### Calculated band gaps: crystals of space group Cm

The table below collects the band gaps for 11 crystals of space group Cm, computed with PW91 in GPAW. For the structures, we used ones already relaxed with PBE, a separate method from the one used here. Mean atomic mass is different: there is no calculation behind it, just the chemical formula.

```
crystal     mean atomic mass (u)  band gap (eV)
ZnCd3Te4                     114          0.654
Sn4Se5S3                      80          0.398
Ga4AsP3                       56          1.142
Ge2Bi2Te5                    133          0.267
Ga5SbAsPN2                    60          0.000
Sc2AlGaN4                     30          1.040
ZnCd3S4                       66          1.188
ZnCd3Se4                      90          0.582
MgZn2O3                       34          1.383
Ge3C                          57          0.000
Si2GeC                        35          0.000
```

For ZnCd3S4 1.188 eV, ZnCd3Se4 0.582 eV, ZnCd3Te4 0.654 eV, where one element steps down a group, the band gap does not rise or fall consistently from one crystal to the next. Sorting these crystals by band gap tells us nothing clear about their mean atomic mass. Averaging the band gap over the 3 crystals that contain germanium gives 0.089 eV. Over the others it gives 0.798 eV.